Crystals of space group R3m that contain carbon: calculated formation energy and density of states near the Fermi level

We calculated the formation energy and density of states near the Fermi level of 10 crystals of space group R3m that contain carbon using LDA as implemented in VASP 6.6.1, and the results are collected in the following table. The mean atomic mass is not a calculated result but follows directly from the chemical formula.

```
crystal      mean atomic mass (u)  formation energy (eV/atom)  DOS within 0.2 eV of the Fermi level (states/eV per atom)
Al4SiC2                        23                       0.189                                                       0.42
Ti3V2C2N3                      31                      -1.470                                                       0.44
Ti2Si3Sn2C3                    45                       0.299                                                       0.47
Zr2Si3Sn2C3                    54                       0.213                                                       0.29
Si3Ge3Sn2C2                    56                       0.477                                                       0.20
Hf2Si3Sn2C3                    71                       0.251                                                       0.32
Zr2Hf2C3N                      74                      -1.321                                                       0.16
TaNbCN                         75                      -1.050                                                       0.30
Si3Sn2Pb2C3                    77                       0.350                                                       0.23
HfTaCN                         96                      -1.374                                                       0.29
```

The formation energy does not follow the density of states near the Fermi level in any evident way across this set. A mean formation energy of 0.296 eV/atom is found for the 6 crystals that contain silicon, against -1.304 eV/atom for the remaining crystals. The highest formation energy in the table is found for Si3Ge3Sn2C2, at 0.477 eV/atom, and the lowest for Ti3V2C2N3, at -1.470 eV/atom.